Results for crystals that contain tin: formation energy and volume per atom

This memo covers 19 crystals that contain tin. For each, formation energy and volume per atom were calculated with PET-OMat-S, using UPET. Not every crystal here is known to be possible to make. Some exist only on paper. Calculations of this kind do not settle that.

<table>
<tr><th>crystal</th><th>structure</th><th>formation energy (eV/atom)</th><th>volume per atom (Å³)</th></tr>
<tr><td>SiGe4SnN8</td><td>C2/m</td><td>−0.069</td><td>10.5</td></tr>
<tr><td>ZnAl2SnN4</td><td>Pm</td><td>−0.664</td><td>12.2</td></tr>
<tr><td>Ni2CuSn</td><td>F-43m</td><td>−0.057</td><td>13.4</td></tr>
<tr><td>ZrSi5SnC5</td><td>Cm</td><td>0.116</td><td>13.7</td></tr>
<tr><td>CoSn</td><td>CsCl type</td><td>0.137</td><td>15.7</td></tr>
<tr><td>CuAg2Sn</td><td>Pmm2</td><td>0.040</td><td>17.9</td></tr>
<tr><td>Y2Au2GeSn</td><td>P3m1</td><td>−0.832</td><td>22.6</td></tr>
<tr><td>ZnCu2SnSe3S</td><td>Cm</td><td>−0.408</td><td>22.9</td></tr>
<tr><td>LiAlSn2P4</td><td>I-4</td><td>−0.298</td><td>23.4</td></tr>
<tr><td>Si3GeSn</td><td>R3m</td><td>0.110</td><td>23.9</td></tr>
<tr><td>Cu2ZnSnSe4</td><td>Aem2</td><td>−0.339</td><td>24.1</td></tr>
<tr><td>Ge2Sn4Se3S3</td><td>P2/m</td><td>−0.332</td><td>24.7</td></tr>
<tr><td>SiSnPb2P4</td><td>I-4</td><td>0.049</td><td>25.8</td></tr>
<tr><td>CeAlSn</td><td>I4_1md</td><td>−0.436</td><td>25.9</td></tr>
<tr><td>SnSeS</td><td>Cm</td><td>−0.360</td><td>26.0</td></tr>
<tr><td>Sn2Pb3S5</td><td>C2/m</td><td>−0.499</td><td>26.2</td></tr>
<tr><td>ZrHfSn2S8</td><td>C222</td><td>−0.800</td><td>26.3</td></tr>
<tr><td>AuSn4</td><td>Ccce</td><td>−0.092</td><td>26.4</td></tr>
<tr><td>Si2GeSn5</td><td>I-42m</td><td>0.106</td><td>30.5</td></tr>
</table>

Si2GeSn5 has the largest volume per atom in the table, at 30.5 Å³. SiGe4SnN8 has the smallest, at 10.5 Å³. The volume per atom does not follow the formation energy in any clear way in this set.